Basal-plane product of resistivity and mean free path and mean nearest-neighbour distance of crystals of space group P4/mmm

Each row holds one of 8 crystals of space group P4/mmm, together with its basal-plane product of resistivity and mean free path and mean nearest-neighbour distance. The values come from r2SCAN calculations run in the unnamed code.

```
crystal   basal-plane product of resistivity and mean free path (×10⁻¹⁶ Ω m²)  mean nearest-neighbour distance (Å)
Sc2AlGa                                                                  19.0                               2.9067
NbWSi4                                                                   17.3                               2.6322
Al3Co2Ag                                                                 15.5                               2.4994
Sc3AlCu2                                                                 11.2                               2.8095
La2Y2O                                                                   10.8                               2.6851
MgZn2Cu                                                                  10.3                               2.6137
IrW                                                                       7.6                               2.7569
NbV3                                                                      4.0                               2.6613
```

In this table, mean nearest-neighbour distance and basal-plane product of resistivity and mean free path show no clear relation. At the top end of the basal-plane product of resistivity and mean free path range stands Sc2AlGa with 19.0 ×10⁻¹⁶ Ω m². The bottom end is NbV3 with 4.0 ×10⁻¹⁶ Ω m². A mean basal-plane product of resistivity and mean free path of 15.2 ×10⁻¹⁶ Ω m² is found for the 3 crystals that contain aluminium, and one of 10.0 ×10⁻¹⁶ Ω m² for all others.